The Fermi velocity and c-axis Drude plasma energy given below were computed for 13 crystals that contain cobalt at the PBEsol level, with VASP used for all runs.

```
crystal	mean Fermi velocity (×10⁵ m/s)	c-axis Drude plasma energy (eV)
CoIr (R-3m)	4.1	7.50
Al2Co (P-3m1)	4.6	6.43
CoCu2 (CdI2 type)	3.9	6.39
CoCu2Ag (R3m)	4.1	6.39
CoRu2Mo (P-6m2)	3.7	5.85
CoNiPd (P3m1)	3.0	5.56
Fe2CoNi (I-4m2)	2.9	5.51
AlCoCu2 (P3m1)	3.2	5.48
CoIr (P3m1)	3.5	5.10
CoNiRu2 (P-6m2)	3.4	4.55
FeCo2Pt (P-6m2)	2.6	4.17
AlCoPt2 (R3m)	3.0	3.66
CoCu2Mo (P4mm)	3.2	3.51
```

In terms of Fermi velocity, Al2Co comes out on top with 4.6 ×10⁵ m/s, and FeCo2Pt at the bottom with 2.6 ×10⁵ m/s. Fermi velocity and c-axis Drude plasma energy follow each other loosely: the crystals with a higher Fermi velocity are mostly those with a higher c-axis Drude plasma energy. A counterexample is given by CoNiRu2 and CoNiPd. Although CoNiRu2 has the higher Fermi velocity (3.4 ×10⁵ m/s against 3.0 ×10⁵ m/s), a lower c-axis Drude plasma energy is obtained for it (4.55 eV against 5.56 eV). This is also observed for CoCu2Mo and Fe2CoNi. Here, CoCu2Mo is found to have the higher Fermi velocity of the two (3.2 ×10⁵ m/s, against 2.9 ×10⁵ m/s for Fe2CoNi), but a c-axis Drude plasma energy of 3.51 eV, which is lower than the 5.51 eV of Fe2CoNi.